Using VASP 6.6.1 with PBE+D3(BJ), density, formation energy and volume per atom were computed for 13 crystals that contain scandium, and these values make up the table below. Mean atomic masses need no calculation of this kind, since they follow from the formula.

```
crystal,structure,density (g/cm³),mean atomic mass (u),formation energy (eV/atom),volume per atom (Å³)
ScBi2SbTe6,R3m,7.0,135.0,-0.4332,31.875
ScSbTe3,P2/m,6.0,109.9,-0.6504,30.233
Sc2SeS2,P-3m1,2.9,46.6,-1.5132,27.052
ScAuCl4,C2/m,4.1,64.0,-1.3974,26.049
ScCuBi2Se5,P3m1,6.8,102.4,-0.6446,24.873
ScAuSeS,P3m1,6.2,88.2,-0.9128,23.557
ScNbP2Cl2,Pm,4.1,45.1,-1.0928,18.083
ScB5P6,P-62m,2.5,23.7,0.1996,15.459
ScB5P6,Amm2,2.6,23.7,0.1912,15.455
ScBiO3,Pmm2,6.8,60.4,-2.2716,14.798
ScBP2,P3m1,3.5,29.4,-0.4492,14.000
ScB5N6,P3m1,2.4,15.3,-0.7754,10.509
ScB5N6,P-62m,2.7,15.3,-0.9958,9.392
```

- If the rows are compared pairwise, the one with the higher mean atomic mass usually also has the larger volume per atom.
- ScAuSeS runs against this trend. Its mean atomic mass is higher than that of Sc2SeS2 (88.2 u against 46.6 u), yet its volume per atom is smaller (23.557 Å³ against 27.052 Å³).
- The volume per atom ranges from 9.392 Å³ for ScB5N6 (P-62m) up to 31.875 Å³ for ScBi2SbTe6.
- Splitting the table helps. For the 5 crystals that contain boron, the mean volume per atom is 12.963 Å³, and for the remaining ones it is 24.565 Å³.